# The formation energy and mean nearest-neighbour distance of crystals of space group R3m that contain nitrogen

The following table presents calculated values of the formation energy and mean nearest-neighbour distance for 7 crystals of space group R3m that contain nitrogen. The calculations were performed in UPET with PET-OMAD-S. The mean atomic mass requires no calculation. It is obtained from the formula of each crystal.

| crystal | mean atomic mass (u) | formation energy (eV/atom) | mean nearest-neighbour distance (Å) |
|---|---|---|---|
| GaN | 41.9 | −0.61 | 1.9474 |
| TiVCN | 31.2 | −1.19 | 2.0650 |
| ZrHfTi2N4 | 52.7 | −1.93 | 2.1676 |
| ZrTi2Nb2N5 | 44.3 | −1.63 | 2.1581 |
| Zr3HfC3N | 62.8 | −1.25 | 2.2960 |
| In3B2N5 | 43.6 | 0.11 | 1.7933 |
| ZrHf3CN3 | 85.1 | −1.76 | 2.2550 |

The formation energy ranges from −1.93 eV/atom for ZrHfTi2N4 to 0.11 eV/atom for In3B2N5. A tendency can be observed for the mean nearest-neighbour distance to be smaller in crystals whose formation energy is higher, though not without exceptions.

Zr3HfC3N departs from this tendency: its formation energy is higher than that of ZrHfTi2N4 (−1.25 eV/atom against −1.93 eV/atom), yet its mean nearest-neighbour distance is larger (2.2960 Å against 2.1676 Å). Averaged over the 4 crystals that contain zirconium, the formation energy is −1.64 eV/atom. For the others, the mean is −0.56 eV/atom.